Electron affinity, minimum direct gap and mean nearest-neighbour distance for a set of single layers

The electron affinity, minimum direct gap and mean nearest-neighbour distance given here for 7 single layers were calculated, with PBE as the method and GPAW 26.7.0 as the code.

| crystal | electron affinity (eV) | minimum direct gap (eV) | mean nearest-neighbour distance (Å) |
|---|---|---|---|
| Pb2SeS | 3.093 | 1.44 | 2.756 |
| MgCdBr4 | 3.847 | 3.44 | 2.730 |
| Sn3Se4S2 | 5.236 | 0.87 | 2.669 |
| Zr2TiSe3S3 | 5.306 | 0.71 | 2.525 |
| TiSn3SeS7 | 5.936 | 0.53 | 2.511 |
| ZnSiBr6 | 4.500 | 2.36 | 2.463 |
| ZrTi3S8 | 5.713 | 0.28 | 2.440 |

In most cases, the crystal with the larger electron affinity has the smaller minimum direct gap. Against the tendency, the minimum direct gap of MgCdBr4 is larger than that of Pb2SeS (3.44 eV against 1.44 eV), even though MgCdBr4 has the larger electron affinity (3.847 eV against 3.093 eV). For the 3 entries that contain titanium, the electron affinity averages 5.652 eV. The remaining entries average 4.169 eV. TiSn3SeS7 has the largest electron affinity in the table, 5.936 eV, and Pb2SeS the smallest, 3.093 eV.